# Calculated formation energy, density and mean nearest-neighbour distance of crystals of three elements

Here we compare 21 crystals of three elements by their formation energy, density and mean nearest-neighbour distance. The values are not measured but calculated, with PBEsol in VASP. The mean atomic mass needs no calculation of this kind, since it follows from the formula alone.

\begin{tabular}{lrrrrr}
\hline
crystal & structure & formation energy (eV/atom) & density (g/cm³) & mean atomic mass (u) & mean nearest-neighbour distance (Å) \\
\hline
Al4Sb3P & Cmmm & 0.1072 & 5.227 & 63.0 & 2.80 \\
AlCo3Cu & P2/m & 0.0352 & 7.955 & 53.5 & 2.42 \\
Ga2InSb3 & Cm & -0.0867 & 5.609 & 103.3 & 2.67 \\
MgCoTe2 & P-4m2 & -0.1525 & 5.127 & 84.6 & 2.54 \\
Ge4PbSe5 & I4/mmm & -0.2576 & 6.402 & 89.3 & 2.72 \\
BaSiGe & R3m & -0.3272 & 4.712 & 79.3 & 2.82 \\
CaLaCd4 & F-43m & -0.3429 & 7.061 & 104.8 & 3.13 \\
CoNiGe2 & Pmn2\_1 & -0.3487 & 8.467 & 65.7 & 2.31 \\
YIn3N4 & Pmmm & -0.3644 & 7.798 & 61.2 & 2.33 \\
Cd2SnS3 & I4/mmm & -0.4944 & 5.798 & 73.3 & 2.69 \\
Fe4SeS5 & C2 & -0.5297 & 5.674 & 46.3 & 2.21 \\
Sc6TiTe2 & P-62m & -0.5637 & 4.721 & 63.6 & 2.86 \\
TaNbRh6 & P4/mmm & -0.5838 & 13.018 & 111.4 & 2.72 \\
Ta2SN & Amm2 & -0.6933 & 12.307 & 102.0 & 2.16 \\
Al2PN & Ima2 & -0.7267 & 2.755 & 24.7 & 2.03 \\
NbMo3N4 & C2/m & -0.7903 & 9.076 & 54.6 & 2.16 \\
Mn2Re2O7 & Fd-3m & -1.3189 & 7.832 & 54.0 & 2.00 \\
NaBrF6 & R-3 & -1.5048 & 3.336 & 27.1 & 1.99 \\
Ti5C2N3 & R-3m & -1.5568 & 5.313 & 30.5 & 2.11 \\
Sc3GaN4 & C2/c & -1.5666 & 5.006 & 32.6 & 2.18 \\
Mg3Cu2O5 & R-3m & -1.8149 & 4.978 & 28.0 & 2.10 \\
\hline
\end{tabular}

On the whole, the mean nearest-neighbour distance is larger where the formation energy is higher, though the tendency is not without exceptions. An exception is AlCo3Cu: its formation energy is higher than that of Sc6TiTe2 (0.0352 eV/atom against -0.5637 eV/atom), yet its mean nearest-neighbour distance is smaller (2.42 Å against 2.86 Å). If we separate the 3 crystals that contain cobalt from the rest, we find a mean formation energy of -0.1553 eV/atom for them and of -0.7453 eV/atom for the others.